Crystals that contain barium: densities of states near the Fermi level

The table covers 10 crystals that contain barium. Its columns give the densities of states near the Fermi level, computed with SCAN in VASP 6.6.1. The calculations used structures already relaxed with a different method, PBE. Unlike the other values, the mean atomic mass is simply worked out from the formula.

```
crystal	DOS within 0.2 eV of the Fermi level (states/eV per atom)	mean atomic mass (u)
BaHfBiP (R3m)	0.376	139
Ba2NbRuO6 (Fm-3m)	0.323	56
Ba2NbAsO6 (P4/mmm)	0.060	54
BaMgAs (I4/mmm)	0.537	79
Ba2TaBiO6 (P4/mmm)	0.086	76
BaSrZr2Te6 (P-6m2)	0.368	117
Ba2Ru2N3F3 (Fmm2)	0.166	58
BaIn4Sn3 (P4/mmm)	0.540	119
Ba2Bi (I4/mmm)	0.497	161
BaSrAs (I4/mmm)	0.341	100
```

Of all the crystals here, BaIn4Sn3 has the highest density of states near the Fermi level: 0.540 states/eV per atom. At the other end sits Ba2NbAsO6, with 0.060 states/eV per atom. Compare the mean atomic mass with the density of states near the Fermi level. In most cases the crystal whose mean atomic mass is higher also has the higher density of states near the Fermi level. BaHfBiP is an exception. Its mean atomic mass is higher than that of BaMgAs (139 u against 79 u). Yet its density of states near the Fermi level is lower: 0.376 states/eV per atom against 0.537 states/eV per atom. Likewise, compare Ba2TaBiO6 with Ba2NbRuO6. With 76 u, Ba2TaBiO6 has the higher mean atomic mass, while Ba2NbRuO6 has 56 u. Still, the density of states near the Fermi level of Ba2TaBiO6 is lower: 0.086 states/eV per atom, whereas Ba2NbRuO6 has 0.323 states/eV per atom. Take the averages. The 3 crystals that contain oxygen come to 0.156 states/eV per atom in density of states near the Fermi level, and the rest to 0.404 states/eV per atom. These results say nothing about whether each crystal can actually be made. Some of them exist only on paper.